## Crystals that contain oxygen: bulk modulus, Young's modulus, density and Poisson's ratio

Calculations with PBE in CP2K 2026.2 gave the bulk modulus, Young's modulus, density and Poisson's ratio of 6 crystals that contain oxygen, which are collected in this table.

| crystal | bulk modulus (GPa) | Young's modulus (GPa) | density (g/cm³) | Poisson's ratio |
|---|---|---|---|---|
| Ca6SnPbO2 (Fm-3m) | 51 | 102 | 4.2 | 0.17 |
| WMoPb2O8 (I-4) | 67 | 64 | 7.3 | 0.34 |
| CuWO3 (cubic perovskite) | 225 | 119 | 8.4 | 0.41 |
| Sr2ScTaO6 (C2/m) | 150 | 198 | 6.2 | 0.28 |
| Sc2CdO4 (spinel) | 140 | 151 | 4.7 | 0.32 |
| BaRuO3 (cubic perovskite) | 146 | 216 | 7.0 | 0.25 |

The density ranged from 4.2 g/cm³ for Ca6SnPbO2 to 8.4 g/cm³ for CuWO3. Where the density was higher, the Poisson's ratio was usually higher too. The tendency did not hold for BaRuO3 and Sc2CdO4. BaRuO3 had a density of 7.0 g/cm³ and a Poisson's ratio of 0.25, while Sc2CdO4 had 4.7 g/cm³ and 0.32, so the higher density came with the lower Poisson's ratio.

Some of these crystals exist only on paper, and calculations of this kind could not show whether all of them can be made.